Calculated formation energy, bulk modulus, volume per atom and Debye temperature of crystals of three elements

The following table collects formation energy, bulk modulus, volume per atom and Debye temperature for 8 crystals of three elements. These are calculated values, obtained with PET-MAD-S 1.6 using UPET 0.3.1.

| crystal | formation energy (eV/atom) | bulk modulus (GPa) | volume per atom (Å³) | elastic Debye temperature (K) |
|---|---|---|---|---|
| LiAsSe2 (P4/mmm) | -0.49 | 61.8 | 19.645 | 303.50 |
| Zr2TiN (P6_3/mmc) | -0.92 | 120.0 | 17.013 | 441.15 |
| Zn3CdTe4 (P-43m) | -0.58 | 44.4 | 30.101 | 201.05 |
| In2TeS (Cm) | -0.53 | 24.6 | 29.063 | 183.94 |
| BaMg2Pb (P4/mmm) | -0.12 | 27.5 | 31.978 | 171.78 |
| RbTlTe (Pnma) | -0.85 | 12.6 | 42.390 | 94.67 |
| In4B3P7 (R3m) | 0.02 | 84.7 | 19.307 | 377.24 |
| Sc4AlN5 (C2/m) | -2.02 | 205.7 | 10.700 | 921.12 |

The bulk modulus of Sc4AlN5, 205.7 GPa, is the highest in the table, while that of RbTlTe, 12.6 GPa, is the lowest. If we compare the Debye temperature with the bulk modulus, we see a general tendency for a higher Debye temperature to come with a higher bulk modulus. The tendency is not without exceptions. Compare In2TeS with BaMg2Pb: the Debye temperature of In2TeS, 183.94 K, is higher than the 171.78 K of BaMg2Pb, and yet the bulk modulus of In2TeS, 24.6 GPa, is lower than that of BaMg2Pb, 27.5 GPa. The 3 crystals that contain tellurium have a mean bulk modulus of 27.2 GPa, while the others average 99.9 GPa.